This table gives minimum direct gap, ionisation energy and electron affinity for 10 films with (11-20) faces, all values calculated with HSE06 in VASP. Structural relaxation preceded the calculations and was done with PBEsol.

```
crystal	crystal structure	film	minimum direct gap (eV)	ionisation energy (eV)	electron affinity (eV)
Li2BrCl(11-20)	P3m1	12.0 Å	6.5	8.08	1.578
GaAlN2(11-20)	P3m1	9.4 Å	3.6	6.62	3.013
CuCl(11-20)	wurtzite	7.4 Å	3.0	6.52	3.500
Pb2SeS(11-20)	R-3m	4.2 Å	2.5	5.24	2.954
ZnCdHgSe3(11-20)	P3m1	6.3 Å	2.2	6.10	3.925
HgZnTe2(11-20)	R3m	6.7 Å	1.8	5.50	3.676
HgSe(11-20)	wurtzite	8.7 Å	1.5	5.94	4.477
Ga4InP5(11-20)	R3m	5.9 Å	1.3	5.76	4.723
InN(11-20)	wurtzite	10.6 Å	1.2	5.86	4.739
Ge4SnTe2S3(11-20)	R3m	6.0 Å	0.9	4.84	4.015
```

Of the crystals listed, Li2BrCl(11-20) has the largest minimum direct gap (6.5 eV) and Ge4SnTe2S3(11-20) the smallest minimum direct gap (0.9 eV). A larger electron affinity tends to go with a smaller minimum direct gap. Although the electron affinity of Ga4InP5(11-20) is larger than that of Ge4SnTe2S3(11-20) (4.723 eV against 4.015 eV), its minimum direct gap is larger (1.3 eV against 0.9 eV).